Below are 8 films with (0001) faces. For each, the density of states near the Fermi level, mean nearest-neighbour distance and work function are given. The values come from PBEsol calculations in VASP.

| crystal | crystal structure | film | DOS within 0.2 eV of the Fermi level (states/eV per atom) | mean nearest-neighbour distance (Å) | work function (eV) |
|---|---|---|---|---|---|
| Cu(0001) | hcp | 16.6 Å | 0.333 | 2.514 | 4.944 |
| Al(0001) | – | 7 Å, Al at the surface | 0.380 | 2.824 | 3.903 |
| TiNi3(0001) | P6_3/mmc | 18.5 Å | 0.407 | 2.457 | 5.087 |
| VSi2(0001) | P6_422 | 4.2 Å | 0.794 | 2.428 | 4.384 |
| TiW2(0001) | CdI2 type | 8.2 Å | 0.954 | 2.571 | 4.121 |
| Ni3Cu2(0001) | – | 10 Å, Cu at the surface | 1.302 | 2.447 | 5.065 |
| Ni(0001) | hcp | 14.1 Å | 1.995 | 2.436 | 5.233 |
| La(0001) | – | 15 Å, La at the surface | 2.436 | 3.605 | 3.290 |

Of all entries, Ni(0001) has the largest work function: 5.233 eV. At the other end is La(0001), with 3.290 eV. In most cases a larger mean nearest-neighbour distance goes with a smaller work function. This is a tendency, not a law. Compare TiNi3(0001) and VSi2(0001). The mean nearest-neighbour distance of TiNi3(0001) is larger: 2.457 Å against 2.428 Å. But its work function is larger: 5.087 eV against 4.384 eV. Of the crystals listed, 3 contain nickel. Mean work function: 5.128 eV. Mean for the remainder: 4.128 eV.